# Table of density, band gap and volume per atom, crystals that contain sulfur

Calculations with r2SCAN in VASP were carried out for 10 crystals that contain sulfur. The table gives the resulting density, band gap and volume per atom. The mean atomic mass is not a product of the calculations. It is fixed by the chemical formula.

```
crystal	structure	mean atomic mass (u)	density (g/cm³)	band gap (eV)	volume per atom (Å³)
Li2MnSnS4	Pc	39.47	2.97	1.9	22.051
AlGa3S6	R3	42.85	3.97	1.6	17.930
Mn2BeSeS2	P3m1	43.66	3.52	0.5	20.577
Co9S8	Fm-3m	46.29	5.70	0.0	13.486
Mg6Te4SeS	P3	63.94	3.51	2.6	30.280
Ba4ZrHf3S12	P-1	78.04	5.25	1.5	24.681
Cd5Se4S	R3m	91.00	5.36	1.0	28.195
Bi4TeSO4	Cmmm	105.96	9.17	0.6	19.185
PbS	P4_2/mmc	119.63	6.11	0.0	32.522
Pb4Se3S	Pmm2	137.22	7.96	0.6	28.611
```

Bi4TeSO4 shows the highest density, 9.17 g/cm³, whereas Li2MnSnS4 shows the lowest, 2.97 g/cm³. In most cases, a crystal with a higher density also has a higher mean atomic mass. The tendency does not hold for AlGa3S6 and Mg6Te4SeS. Although the density of AlGa3S6 is higher (3.97 g/cm³, compared with 3.51 g/cm³), its mean atomic mass of 42.85 u is lower than the 63.94 u of Mg6Te4SeS. Mg6Te4SeS has heavier atoms than AlGa3S6, yet it is less dense. The reason is the volume per atom, 30.280 Å³ for Mg6Te4SeS and 17.930 Å³ for AlGa3S6, which outweighs the difference in mass.